This table records the distance to the site's neighbours, maximum gap near the Fermi level, change in volume per atom and maximum atomic spin moment obtained for 14 point defects in crystals that contain indium. All values were calculated with PBEsol in Quantum ESPRESSO.

| crystal | crystal structure | defect | mean distance to neighbours (Å) | max. gap near the Fermi level (eV) | change in volume (%) | max. spin moment of an atom (μB) |
|---|---|---|---|---|---|---|
| MgGaInO4 | R3m | 25% N | 2.20 | 0.617 | 2.95 | 0.716 |
| In2Ge2O7 | C2/m | N-doped, cell of 33 atoms | 1.82 | 1.077 | 0.42 | 0.578 |
| GaInO3 | R32 | N-doped, cell of 40 atoms | 1.98 | 0.558 | 0.43 | 0.559 |
| Al3InO6 | R3 | 16.7% N | 2.02 | 2.399 | 2.27 | 0.551 |
| AlInO3 | P6_3/mmc | N-doped, cell of 30 atoms | 1.91 | 1.982 | 0.57 | 0.384 |
| Cs2InAgF6 | Fm-3m | 8.33% O | 2.06 | 1.578 | -2.67 | 0.321 |
| ScGa2InO6 | P-3m1 | Cd-doped, cell of 30 atoms | 2.13 | 1.839 | 3.00 | 0.218 |
| MgAlInO4 | R3m | Zn-doped, cell of 28 atoms | 1.99 | 2.248 | 1.32 | 0.199 |
| InF3 | R-3c | Pb-doped, −1.5% biaxial strain in the (0001) plane, cell of 32 atoms | 2.22 | 2.172 | 1.57 | 0.173 |
| NbInO4 | P2/c | Sn-doped, cell of 24 atoms | 2.07 | 3.284 | 1.36 | 0.164 |
| ScAlIn2O6 | R3 | 25% Ge | 2.15 | 1.902 | -1.12 | 0.161 |
| In2O3 | R-3c | 12.5% Cd | 2.27 | 0.920 | 0.97 | 0.149 |
| AlGaIn2O6 | P-6m2 | Pb-doped, cell of 30 atoms | 2.32 | 0.849 | 2.10 | 0.144 |
| ScAl2InS6 | R3 | Hg-doped, cell of 40 atoms | 2.85 | 1.786 | 1.75 | 0.090 |

The largest maximum atomic spin moment was found for MgGaInO4 with 25% N, at 0.716 μB. The smallest maximum atomic spin moment belonged to Hg-doped ScAl2InS6, at 0.090 μB. As a tendency, the distance to the site's neighbours was smaller for crystals with a larger maximum atomic spin moment. Against this tendency, the distance to the site's neighbours of MgGaInO4 with 25% N (2.20 Å) was larger than that of Zn-doped MgAlInO4 (1.99 Å), even though its maximum atomic spin moment was larger (0.716 μB against 0.199 μB).